## Drude plasma energy, Fermi velocity and mean nearest-neighbour distance of crystals of two elements

I calculated the Drude plasma energy, Fermi velocity and mean nearest-neighbour distance of 11 crystals of two elements with LAK in VASP, and the table below lists the results. The mean atomic mass is not a result of the calculations. It follows from the formula.

| crystal | mean atomic mass (u) | Drude plasma energy (eV) | mean Fermi velocity (×10⁵ m/s) | mean nearest-neighbour distance (Å) |
|---|---|---|---|---|
| TiH2 (fluorite) | 16.6 | 2.869 | 1.956 | 1.9247 |
| VRe (CsCl type) | 118.6 | 4.676 | 4.977 | 2.6426 |
| VW (CsCl type) | 117.4 | 7.453 | 5.391 | 2.6817 |
| IrRu (WC type) | 146.6 | 8.009 | 5.465 | 2.6998 |
| LiBi (P4/mmm) | 108.0 | 8.349 | 13.012 | 3.2660 |
| PtRu (WC type) | 148.1 | 6.419 | 3.524 | 2.7460 |
| MoC (WC type) | 54.0 | 3.935 | 5.524 | 2.2107 |
| NbC (rock salt) | 52.5 | 7.611 | 8.414 | 2.2562 |
| VMo (CsCl type) | 73.4 | 7.421 | 5.632 | 2.6874 |
| TiFe (CsCl type) | 51.9 | 3.156 | 5.199 | 2.5860 |
| TiAl (P4/mmm) | 37.4 | 4.969 | 4.212 | 2.8343 |

Of all rows, LiBi shows the highest Drude plasma energy, at 8.349 eV. The lowest Drude plasma energy belongs to TiH2, at 2.869 eV. Where the Drude plasma energy is higher, the Fermi velocity is usually higher too. The rule is not strict. One exception is PtRu: its Drude plasma energy is higher than that of MoC (6.419 eV against 3.935 eV), yet its Fermi velocity is lower (3.524 ×10⁵ m/s against 5.524 ×10⁵ m/s).